Lattice parameter a and density of crystals of space group P2/m that contain selenium

Here are 10 crystals of space group P2/m that contain selenium with their lattice parameter a and density, all calculated with PET-MAD-S 1.6+D3(BJ) in UPET.

\begin{tabular}{lrr}
\hline
crystal & a (Å) & density (g/cm³) \\
\hline
BiSbTeSe2 & 7.2309 & 6.9 \\
Sb2TeSeS & 7.0649 & 5.7 \\
SbAsTeSe2 & 6.9677 & 6.0 \\
Ga4TeSe3 & 6.6245 & 5.2 \\
ZrHf3Se8 & 6.1979 & 6.9 \\
ZrHfSe2S2 & 6.0755 & 5.6 \\
SnSeS & 6.0632 & 5.2 \\
ZrSeS & 6.0045 & 4.6 \\
Mo2Se3S & 5.6572 & 6.4 \\
PtSnSe2S2 & 5.6251 & 6.6 \\
\hline
\end{tabular}

The density tells you little about the lattice parameter a here. The two show no clear link in this table.